Computed Young's modulus and bulk modulus for crystals that contain silicon

Using UPET with PET-OMAD-S, we computed the Young's modulus and bulk modulus of 7 crystals that contain silicon, and the table reports the results.

```
crystal    structure  Young's modulus (GPa)  bulk modulus (GPa)
La2SiGe         Amm2                     60               66.84
Si6GeSn4C     Pmn2_1                     86               69.04
Si4Ge5Sn       I-4m2                     94               69.07
BaMg2Si2      I4/mmm                     95               48.00
Si4GeSn       C222_1                    102               72.79
Si9C              Cm                    149              101.14
ScCu2Si2      I4/mmm                    156              122.73
```

The values of the Young's modulus span a range between La2SiGe, at 60 GPa, and ScCu2Si2, at 156 GPa. In general, the bulk modulus is higher where the Young's modulus is higher, with some exceptions. Compared with Si6GeSn4C, BaMg2Si2 has a higher Young's modulus (95 GPa versus 86 GPa) but a bulk modulus that is lower (48.00 GPa versus 69.04 GPa), contrary to the general tendency. A mean Young's modulus of 86 GPa is found for the 4 crystals that contain germanium, compared with 133 GPa for the rest.